# Volume per atom, density of states near the Fermi level and density of selected crystals that contain germanium

For 14 crystals that contain germanium I calculated volume per atom, density of states near the Fermi level and density with PBE. The runs were done in VASP 6.6.1, and the results are in the table. Mean atomic mass is fixed by composition and is listed for reference, not as a result.

| crystal | structure | volume per atom (Å³) | mean atomic mass (u) | DOS within 0.2 eV of the Fermi level (states/eV per atom) | density (g/cm³) |
|---|---|---|---|---|---|
| Ge5Sn | P3m1 | 25.939 | 80.3 | 0.07 | 5.14 |
| Ge7Pb | P3m1 | 26.036 | 89.5 | 0.15 | 5.71 |
| Na2Al2SiGe | P4mm | 21.337 | 33.4 | 0.16 | 2.60 |
| Ni3IrSi3Ge | Pm | 13.240 | 65.6 | 0.28 | 8.23 |
| Ta3Si5Ge | C2 | 14.950 | 84.0 | 0.37 | 9.33 |
| Ta4AlGeC2 | P-6m2 | 14.414 | 105.9 | 0.39 | 12.20 |
| ZnAuGe2 | Pmn2_1 | 18.983 | 101.9 | 0.40 | 8.91 |
| ZrNiGe2 | Pmn2_1 | 16.564 | 73.8 | 0.43 | 7.40 |
| TaGe2Pb2C | P3m1 | 22.979 | 125.4 | 0.46 | 9.06 |
| TaRuGe | P4/nmm | 16.225 | 118.2 | 0.48 | 12.10 |
| Ge2Sn3 | P4/mbm | 24.758 | 100.3 | 0.49 | 6.73 |
| Zr2Nb2Si3Ge | Pm | 16.902 | 65.6 | 0.49 | 6.45 |
| Co2Pt4Ge3 | Amm2 | 14.600 | 124.0 | 0.66 | 14.10 |
| CoNiGe | P3m1 | 11.757 | 63.4 | 0.77 | 8.96 |

There is an inverse tendency between volume per atom and density. Where the volume per atom is larger, the density is mostly lower. Compare TaGe2Pb2C with ZrNiGe2: volume per atom 22.979 Å³ against 16.564 Å³, so TaGe2Pb2C has the larger volume per atom. Its density, 9.06 g/cm³, is still higher than the 7.40 g/cm³ of ZrNiGe2.

TaGe2Pb2C is denser than ZrNiGe2 because its atoms are heavier on average, 125.4 u against 73.8 u. Its volume per atom is larger, but density is mean atomic mass over volume per atom, and here the mass ratio is the bigger factor. Another case of this kind concerns TaRuGe and Ni3IrSi3Ge. Of the two, TaRuGe has the larger volume per atom, 16.225 Å³ as opposed to 13.240 Å³, whereas its density is higher: 12.10 g/cm³ against 8.23 g/cm³ for Ni3IrSi3Ge. Although the atoms of TaRuGe take up more room than those of Ni3IrSi3Ge, they are heavier on average (118.2 u against 65.6 u). Since density is mean atomic mass divided by volume per atom, the heavier atoms give TaRuGe the higher density. Volume per atom ranges from 11.757 Å³ for CoNiGe to 26.036 Å³ for Ge7Pb. Mean volume per atom: 13.854 Å³ for the 3 crystals that contain nickel, 19.738 Å³ for the remaining ones.